The change in volume per atom and distance to the site's neighbours of 7 potassium-doped crystals were calculated with HSE06 in the unnamed code and are listed below.

| crystal | crystal structure | defect | change in volume (%) | mean distance to neighbours (Å) |
|---|---|---|---|---|
| BaSi2 | P6/mmm | K-doped, cell of 36 atoms | -0.351 | 3.51 |
| BaGa6Ir | P4/mmm | K-doped, cell of 32 atoms | -0.255 | 3.46 |
| Ba6NO3F2 | C2/m | K-doped, cell of 36 atoms | 0.114 | 2.91 |
| MoP | WC type | K-doped, cell of 36 atoms | 2.939 | 2.61 |
| SrSc2O4 | Cmcm | K-doped, cell of 42 atoms | 0.672 | 2.60 |
| Li2O | antifluorite | K-doped, cell of 48 atoms | 6.509 | 2.34 |
| LiO | P6_3/mmc | K-doped, cell of 32 atoms | 12.048 | 2.30 |

In most cases, the crystal with the larger change in volume per atom has the smaller distance to the site's neighbours. K-doped MoP and K-doped SrSc2O4 go against this. K-doped MoP has the larger change in volume per atom (2.939 % against 0.672 %), yet its distance to the site's neighbours is larger: 2.61 Å against 2.60 Å.